# Table of net spin moment per atom and formation energy for crystals that contain iron

Values of net spin moment per atom and formation energy for 10 crystals that contain iron follow. They were calculated with PBE in the unnamed plane-wave code.

```
crystal,net moment per atom (μB),formation energy (eV/atom)
NaFe2S4 (P2/m),0.43,-0.549
KFeTe2 (C2/c),0.00,-0.472
Fe3Co4Ni2Si3 (P-3m1),1.12,-0.322
Fe2WB3 (Amm2),0.51,-0.314
Fe3Ni2Pd4Si3 (P-3m1),0.81,-0.258
Fe2Pd3Pt3 (Fmm2),0.99,-0.150
FeNi6Pt (Cmcm),0.89,-0.069
MnFeCoNi (P4mm),2.18,-0.016
MnFeCoNi5 (P4/mmm),1.30,-0.005
Mn3Fe7Co4 (P4/mmm),2.03,0.014
```

In most cases a crystal with a higher formation energy also has a larger net spin moment per atom. Compared with Fe3Co4Ni2Si3, Fe3Ni2Pd4Si3 has the higher formation energy (-0.258 eV/atom against -0.322 eV/atom), yet its net spin moment per atom of 0.81 μB is smaller than the 1.12 μB of Fe3Co4Ni2Si3.